Calculated values of density and volume per atom follow for 11 crystals that contain bismuth. Method: PBEsol. Program: VASP. Unlike the other columns, mean atomic mass follows from the formula alone.

```
crystal	structure	density (g/cm³)	mean atomic mass (u)	volume per atom (Å³)
BiN	CsCl type	12.0	111	15.46
BBi	NiAs type	10.0	110	18.18
BBi	wurtzite	9.0	110	20.21
CuSiBi	P6_3/mmc	8.6	100	19.43
Bi2Te3	P-3m1	7.8	160	33.88
B2BiSb3	Immm	7.8	99	21.10
La2Bi2S4OF	P-4m2	6.7	86	21.35
BiS2	P2_1/c	6.5	91	23.38
LiBiSe2	P4/nmm	6.3	93	24.69
Rb2InBiF6	Fm-3m	4.6	61	21.78
YBi3P4	P-43m	4.6	105	37.59
```

As a rule, though with exceptions, a crystal with a larger volume per atom here has a lower density. Bi2Te3 goes against this. Its volume per atom is larger than that of Rb2InBiF6 (33.88 Å³ against 21.78 Å³), yet its density is higher (7.8 g/cm³ against 4.6 g/cm³). Heavier atoms make Bi2Te3 denser than Rb2InBiF6: they average 160 u, compared with 61 u. That outweighs the larger volume per atom of Bi2Te3, since density is mean atomic mass divided by volume per atom.